### Gap between filled and empty levels and outward shift of the neighbours for a set of point defects in crystals that contain oxygen

Here we list gap between filled and empty levels and outward shift of the neighbours for 9 point defects in crystals that contain oxygen. The calculations used PBEsol and were run in the unnamed plane-wave code.

```
crystal     crystal structure                                                     defect  gap between filled and empty levels (eV)  mean outward shift of neighbours (Å)
In2SiGeO7                  Cm                  O vacancy (site 4 of 5), cell of 32 atoms                                       1.5                                -0.141
MgZnSiO4                 Imma  O vacancy (next to 1 Mg, 2 Si and 1 Zn), cell of 27 atoms                                       2.1                                -0.123
AlGa2InO6                  Cm        O vacancy (next to 2 Ga and 1 In), cell of 29 atoms                                       1.9                                -0.098
Co3O4                   Fd-3m                                O vacancy, cell of 27 atoms                                       0.0                                -0.080
Al2Ga2GeO8               C2/m        O vacancy (next to 2 Al and 1 Ge), cell of 25 atoms                                       1.7                                -0.008
Ti2AlCuO6                  R3                               Cu vacancy, cell of 39 atoms                                       0.0                                 0.069
Mg2ZnCdO4              P4/mmm                        Cd-on-Zn antisite, cell of 32 atoms                                       0.3                                 0.109
Mg4SiGeO8                 I-4                               Mg vacancy, cell of 27 atoms                                       0.0                                 0.233
Li2TaNbO6                  R3                               Nb vacancy, cell of 39 atoms                                       0.0                                 0.283
```

In most cases, the outward shift of the neighbours is smaller where the gap between filled and empty levels is larger. This is a tendency, not a rule. The trend does not hold for the Cd-on-Zn antisite in Mg2ZnCdO4 and the O vacancy in Co3O4. Gap between filled and empty levels: 0.3 eV for the Cd-on-Zn antisite in Mg2ZnCdO4, 0.0 eV for the O vacancy in Co3O4. Outward shift of the neighbours: 0.109 Å for the Cd-on-Zn antisite in Mg2ZnCdO4, -0.080 Å for the O vacancy in Co3O4. So the Cd-on-Zn antisite in Mg2ZnCdO4 has the larger gap between filled and empty levels, but its outward shift of the neighbours is larger. The O vacancy in AlGa2InO6 and the O vacancy in In2SiGeO7 are another exception. The O vacancy in AlGa2InO6 has the larger gap between filled and empty levels (1.9 eV against 1.5 eV), but its outward shift of the neighbours is larger: -0.098 Å against -0.141 Å.